VASP calculations with r2SCAN supplied the distance to the site's neighbours and density of states near the Fermi level of the 18 point defects in crystals that contain tantalum tabulated below.

| crystal | crystal structure | defect | mean distance to neighbours (Å) | DOS within 0.4 eV of the Fermi level (states/eV per atom) |
|---|---|---|---|---|
| TaNbIn2N4 | P-6m2 | 6.25% C | 2.25 | 0.16 |
| Hf2Ta3C5 | R-3m | 6.67% O | 2.38 | 0.23 |
| Ta2C | CdI2 type | N-doped, cell of 27 atoms | 2.19 | 0.26 |
| TaNb3As2P2 | C2 | 12.5% Se | 2.61 | 0.26 |
| TiTa3Si8 | C222 | 6.25% As | 2.73 | 0.27 |
| HfTaC2 | R-3m | 25% W | 2.23 | 0.27 |
| TaSi2 | P6_222 | Sb-doped, cell of 27 atoms | 2.92 | 0.28 |
| TaNbP2 | Pmm2 | 25% Hf | 2.60 | 0.31 |
| TiTaC2 | P4/mmm | Mn-doped, cell of 32 atoms | 2.19 | 0.31 |
| TaC | P6_3mc | B-doped, cell of 32 atoms | 2.13 | 0.33 |
| TaW2N3 | P-6m2 | 16.7% O | 2.43 | 0.36 |
| TaNbC | Cm | 11.1% P | 2.37 | 0.38 |
| TaSiC2 | P3m1 | Nb-doped, cell of 36 atoms | 2.09 | 0.40 |
| Ta3NbC4 | P-6m2 | O-doped, cell of 32 atoms | 2.23 | 0.42 |
| TaS2 | – | Se-doped, sheet, cell of 36 atoms | 2.60 | 0.44 |
| TaNbCN | P3m1 | S-doped, cell of 36 atoms | 2.37 | 0.45 |
| TaRu | R-3m | Ti-doped, cell of 32 atoms | 2.83 | 0.91 |
| TaNbRu6 | P4/mmm | Ir-doped, cell of 32 atoms | 2.75 | 1.05 |

Ir-doped TaNbRu6 shows the highest density of states near the Fermi level in the table (1.05 states/eV per atom), while TaNbIn2N4 with 6.25% C shows the lowest (0.16 states/eV per atom). Sorting the table by distance to the site's neighbours does not bring the densities of states near the Fermi level into any clear order. Close in distance to the site's neighbours at 2.73 Å and 2.75 Å, TiTa3Si8 with 6.25% As and Ir-doped TaNbRu6 stand well apart in density of states near the Fermi level, at 0.27 states/eV per atom and 1.05 states/eV per atom.